We calculate the formation energy and volume per atom of 9 crystals of space group Amm2 with PBEsol in SIESTA 5.4.2 and collect the values in the table below.

```
crystal        formation energy (eV/atom)  volume per atom (Å³)
TaCr2WP4                           −0.619                 13.50
BaSrHf2O6                          −3.449                 13.88
Ba2CaHf3O9                         −3.620                 14.07
TiAl4W                             −0.206                 15.25
ZrTiGe2                            −0.598                 17.32
NaNbS3                             −1.033                 22.07
GaCuTeS                            −0.297                 22.84
Al2In4B2SbAs7                      −0.056                 23.81
Al2In4B2Sb7As                       0.108                 28.21
```

A larger volume per atom tends to go with a higher formation energy. Ba2CaHf3O9 and TaCr2WP4 go against this tendency: Ba2CaHf3O9 has the larger volume per atom (14.07 Å³ against 13.50 Å³), yet its formation energy is lower (−3.620 eV/atom against −0.619 eV/atom). The volume per atom peaks at 28.21 Å³ for Al2In4B2Sb7As and bottoms out at 13.50 Å³ for TaCr2WP4.